The table below lists the formation energy and density of 10 crystals that contain selenium, as calculated with PET-OMAD-S in UPET 0.3.1.

```
crystal            formation energy (eV/atom)  density (g/cm³)
CuAgHgSiSe4 (I-4)                     -0.2535              6.3
PdTeSe (P3m1)                         -0.3349              8.1
ZnCuAgSiSe4 (I-4)                     -0.3463              5.5
In5AuSe8 (F-43m)                      -0.4260              6.4
In2Se3 (P6_1)                         -0.4894              5.4
ZnCd3Se2S2 (Cm)                       -0.6227              5.2
HfSnSe4 (R-3m)                        -0.6345              7.2
ZnBe3Se4 (P3m1)                       -0.7420              4.6
MgCdSeS (Pmm2)                        -0.9505              4.1
Sc2GeSe2S2 (Imm2)                     -1.3089              4.3
```

The highest formation energy is found for CuAgHgSiSe4 and the lowest for Sc2GeSe2S2. On the whole, the crystals with the higher formation energy are also those with the higher density. ZnCuAgSiSe4 and HfSnSe4 form an exception: with formation energy values of -0.3463 eV/atom and -0.6345 eV/atom, the density of ZnCuAgSiSe4 (5.5 g/cm³) is lower than that of HfSnSe4 (7.2 g/cm³). Although the formation energy is almost equal for ZnCd3Se2S2 (-0.6227 eV/atom) and HfSnSe4 (-0.6345 eV/atom), the density differs markedly, at 5.2 g/cm³ against 7.2 g/cm³.